Table of outward shift of the neighbours and defect formation energy for point defects in crystals that contain nitrogen

10 point defects in crystals that contain nitrogen listed. Their outward shift of the neighbours and defect formation energy were calculated with MACE-MPA-0, run in MACE.

```
crystal	crystal structure	defect	mean outward shift of neighbours (Å)	defect formation energy (eV)
ZrTiNbN3	Imm2	Ti-on-Zr antisite, cell of 30 atoms	-0.067	-0.1
Si3Ge3N8	Pm	N vacancy (site 4 of 8), cell of 27 atoms	-0.038	4.7
LiZnN	half-Heusler	N vacancy, cell of 47 atoms	0.060	2.0
Ti2VCN2	P3m1	Ti vacancy (next to 6 N), cell of 23 atoms	0.071	4.0
Ta3NbN4O4	Cm	O vacancy (site 4 of 4), cell of 35 atoms	0.123	5.1
ScInN2	P4/mmm	Sc vacancy, cell of 31 atoms	0.148	6.9
GaAlN2	Cm	Al vacancy (site 1 of 2), −3.6% biaxial strain in the (100) plane, cell of 31 atoms	0.148	8.6
YSc2GaN4	Pmmm	Ga vacancy, cell of 31 atoms	0.150	4.2
MnFe7N2	P4/mmm	Fe-on-N antisite, cell of 40 atoms	0.165	5.5
Ga2InN3	P3m1	Ga vacancy (site 4 of 4), cell of 35 atoms	0.372	6.0
```

Sorting by outward shift of the neighbours roughly sorts by defect formation energy too. A larger outward shift of the neighbours mostly goes with a higher defect formation energy. One case that does not fit: the Fe-on-N antisite in MnFe7N2 against the Al vacancy in GaAlN2. The outward shift of the neighbours of the Fe-on-N antisite in MnFe7N2 is larger (0.165 Å against 0.148 Å). Its defect formation energy is lower (5.5 eV against 8.6 eV). The defect energies use the pure elements as the source and sink of atoms. All defects are neutral.